# The work function, density of states near the Fermi level, mean nearest-neighbour distance and surface energy of films that contain ruthenium, as calculated

The table below gives the work function, density of states near the Fermi level, mean nearest-neighbour distance and surface energy of 6 films that contain ruthenium, as calculated with r2SCAN+rVV10 in the unnamed plane-wave code.

| crystal | crystal structure | film | work function (eV) | DOS within 0.2 eV of the Fermi level (states/eV per atom) | mean nearest-neighbour distance (Å) | surface energy (J/m²) |
|---|---|---|---|---|---|---|
| RuWN(100) | P4/nmm | 7.0 Å | 4.7 | 0.61 | 2.179 | 3.22 |
| ZrRuP(001) | Pnma | 10.9 Å | 3.5 | 0.68 | 2.481 | 2.72 |
| PdRu3(111) | Cu3Au type | 17.5 Å | 5.1 | 1.18 | 2.633 | 2.60 |
| Al6CoNi3Ru2(010) | Cmmm | 18.7 Å | 5.0 | 0.38 | 2.457 | 2.26 |
| ThRu2Ge2(100) | I4/mmm | 8.5 Å | 4.3 | 0.65 | 2.547 | 2.21 |
| NiRuSi4(101) | P4/mmm | 9.5 Å | 5.2 | 0.47 | 2.324 | 1.53 |

Of all crystals listed, PdRu3(111) has the largest mean nearest-neighbour distance, at 2.633 Å, and RuWN(100) the smallest, at 2.179 Å. A tendency can be seen for the density of states near the Fermi level to be higher where the mean nearest-neighbour distance is larger. Against this tendency, Al6CoNi3Ru2(010) has a larger mean nearest-neighbour distance than RuWN(100) (2.457 Å against 2.179 Å) and still a lower density of states near the Fermi level (0.38 states/eV per atom against 0.61 states/eV per atom).